Distance to the site's neighbours, substitution energy and change in volume per atom of point defects in crystals that contain copper

Calculated quantities: distance to the site's neighbours, substitution energy and change in volume per atom. Set: 12 point defects in crystals that contain copper. Method: PET-MAD-S 1.6. Program: UPET 0.3.1.

```
crystal    crystal structure                      defect  mean distance to neighbours (Å)  substitution energy (eV)  change in volume (%)
Sr2Cu3O5                Cmmm  Li-doped, cell of 40 atoms                            2.039                     -2.10                  -0.2
GaCuHg2S4                I-4  Al-doped, cell of 32 atoms                            2.318                     -1.81                  -1.6
TiAl3Cu                 P3m1  Rh-doped, cell of 30 atoms                            2.674                     -1.39                   0.8
CaCuSb              P6_3/mmc  Se-doped, cell of 24 atoms                            2.504                     -0.74                  -1.5
ScInCu2              Heusler  Al-doped, cell of 32 atoms                            2.617                     -0.37                  -1.2
Cu2SnBi                P-6m2  In-doped, cell of 32 atoms                            2.773                     -0.11                  -0.1
Cu3AuSn4                P2/m  Al-doped, cell of 32 atoms                            2.646                     -0.04                  -1.2
Al2Cu                  P-3m1  Ga-doped, cell of 27 atoms                            2.752                      0.16                   0.0
Cu2ZnSnS4              I-42m  Cd-doped, cell of 32 atoms                            2.520                      0.47                   1.7
Al7Cu                   C2/m  In-doped, cell of 24 atoms                            2.870                      0.81                   2.5
AlCu                    R-3m  Sn-doped, cell of 32 atoms                            2.787                      1.12                   2.6
Al4CuPt3                  R3  Cd-doped, cell of 32 atoms                            2.754                      1.14                   1.9
```

In general, where the substitution energy is higher, the change in volume per atom is larger too. Al-doped Cu3AuSn4 and Rh-doped TiAl3Cu deviate from this tendency. Al-doped Cu3AuSn4 has the higher substitution energy of the two (-0.04 eV against -1.39 eV), yet its change in volume per atom is smaller than that of Rh-doped TiAl3Cu (-1.2 % against 0.8 %). The energies listed are those of neutral defects, where atoms are exchanged with the pure elements.